Below are 6 crystals that contain silicon with their density, formation energy and volume per atom. The values come from LDA calculations run in SIESTA. The mean atomic mass is taken from the formula of each crystal. It is not a result of the calculations.

| crystal | density (g/cm³) | mean atomic mass (u) | formation energy (eV/atom) | volume per atom (Å³) |
|---|---|---|---|---|
| Si4Ge3C (P-43m) | 4.0 | 43 | 0.1991 | 17.78 |
| SiGe6Pb (Amm2) | 5.7 | 84 | 0.1375 | 24.39 |
| TiWSi2 (P-6m2) | 8.3 | 72 | −0.3486 | 14.34 |
| NiSi (P4/mmm) | 6.7 | 43 | −0.4012 | 10.75 |
| NbMoSi4 (P4/mmm) | 6.1 | 50 | −0.5758 | 13.66 |
| Si3N4 (P6_3/m) | 3.2 | 20 | −1.6313 | 10.30 |

- Among these crystals, SiGe6Pb has the largest volume per atom (24.39 Å³) and Si3N4 the smallest volume per atom (10.30 Å³).
- There is a broad trend in the table. A larger volume per atom tends to go with a higher formation energy, though not in every case.
- SiGe6Pb and Si4Ge3C go against this. Although SiGe6Pb has the larger volume per atom of the two (24.39 Å³ and 17.78 Å³), its formation energy of 0.1375 eV/atom is lower than the 0.1991 eV/atom of Si4Ge3C.